Data set on films with (0001) faces: work function, mean nearest-neighbour distance and net spin moment per atom

In the table, 12 films with (0001) faces are listed together with their work function, mean nearest-neighbour distance and net spin moment per atom, obtained from PBEsol calculations performed in VASP 6.6.1.

\begin{tabular}{lrrrrr}
\hline
crystal & crystal structure & film & work function (eV) & mean nearest-neighbour distance (Å) & net moment per atom (μB) \\
\hline
Sm(0001) & hcp & 8.9 Å & 2.98 & 3.625 & 6.5 \\
Mn3Sn(0001) & P6\_3/mmc & 6.4 Å & 4.54 & 2.531 & 1.5 \\
VSi2(0001) & P6\_422 & 6.3 Å & 4.24 & 2.472 & 0.3 \\
FeCoPd(0001) & – & 12 Å, Pd at the surface & 4.98 & 2.452 & 1.5 \\
Ni2Cu(0001) & – & 12 Å, Cu at the surface & 5.06 & 2.444 & 0.3 \\
CoNi2(0001) & – & 12 Å, Co at the surface & 5.28 & 2.422 & 1.0 \\
CoNi(0001) & – & 8 Å, Ni at the surface & 5.07 & 2.414 & 1.2 \\
GaCo3(0001) & P6\_3/mmc & 4.0 Å & 4.87 & 2.399 & 1.1 \\
Ce2O3(0001) & – & 12 Å, O at the surface & 2.62 & 2.356 & 0.4 \\
TiOF(0001) & R-3m & 5.8 Å & 4.00 & 2.083 & 0.3 \\
TiCoO3(0001) & R-3 & 13.8 Å & 4.85 & 1.887 & 0.6 \\
Fe2O3(0001) & R-3c & 8.8 Å & 3.78 & 1.839 & 0.8 \\
\hline
\end{tabular}

The work functions and mean nearest-neighbour distances in the table show no consistent connection.